### How point defects in crystals that contain potassium compare: change in volume per atom and maximum gap near the Fermi level

This table covers 12 point defects in crystals that contain potassium. Its columns show the change in volume per atom and maximum gap near the Fermi level. Each value is the result of a calculation with r2SCAN, done in VASP 6.6.1.

| crystal | crystal structure | defect | change in volume (%) | max. gap near the Fermi level (eV) |
|---|---|---|---|---|
| K3TaO8 | I-42m | Rb-doped, cell of 24 atoms | 1.8 | 3.797 |
| KCrS2 | R-3m | 14.3% Sr | 0.3 | 1.581 |
| KS | P-62m | N-doped, cell of 36 atoms | −1.5 | 1.024 |
| KSb2 | C2/m | 8.33% Sr | −1.2 | 0.259 |
| K2PtC2 | P-3m1 | 25% B | 4.9 | 0.678 |
| K2ZrO3 | Pnma | Rb-doped, cell of 24 atoms | 1.4 | 4.341 |
| K2AgAs | Cmcm | 12.5% Sn | 2.4 | 0.648 |
| KAlSiO4 | P31c | 25% Ba | −0.2 | 4.309 |
| K2WO4 | C2/m | Nb-doped, cell of 28 atoms | 0.9 | 4.164 |
| KBrO3 | R3m | Rb-doped, cell of 35 atoms | 0.9 | 4.093 |
| K2NaAlF6 | Fm-3m | Li-doped, cell of 40 atoms | −2.1 | 8.380 |
| KNaCl2 | P4/mmm | Se-doped, cell of 32 atoms | 1.2 | 3.357 |

There is no obvious pattern between the maximum gap near the Fermi level and the change in volume per atom in these data. Li-doped K2NaAlF6 has the largest maximum gap near the Fermi level in the table, at 8.380 eV. KSb2 with 8.33% Sr has the smallest, at 0.259 eV.